Films with (100) faces: calculated mean nearest-neighbour distance and density of states near the Fermi level

The following table reports calculated values of the mean nearest-neighbour distance and density of states near the Fermi level for 11 films with (100) faces, obtained at the LDA level in Quantum ESPRESSO 7.5.

| crystal | crystal structure | film | mean nearest-neighbour distance (Å) | DOS within 0.2 eV of the Fermi level (states/eV per atom) |
|---|---|---|---|---|
| WO2(100) | rutile | 4.9 Å | 1.9288 | 0.520 |
| Ta5VC6(100) | C2/m | 13.2 Å | 2.1192 | 0.317 |
| CrCoAs(100) | P4/nmm | 3.5 Å | 2.2551 | 1.150 |
| Ag2PdSn(100) | Pmmn | 4.6 Å | 2.6810 | 0.540 |
| Ni3Mo(100) | Pmmn | 4.1 Å | 2.3807 | 0.797 |
| CaZnBeGe2(100) | P4/nmm | 4.0 Å | 2.4444 | 0.456 |
| V5Se2O8(100) | – | 11 Å, Se at the surface | 1.9003 | 0.616 |
| Au(100) | I4/mmm | 15.2 Å | 2.7858 | 0.314 |
| Al2Cu(100) | I4/mcm | 8.9 Å | 2.4393 | 0.409 |
| WMo(100) | Cmmm | 7.8 Å | 2.6249 | 1.258 |
| YAg2(100) | I4/mmm | 3.6 Å | 2.8085 | 0.879 |

Across the table, the density of states near the Fermi level and the mean nearest-neighbour distance appear largely unrelated.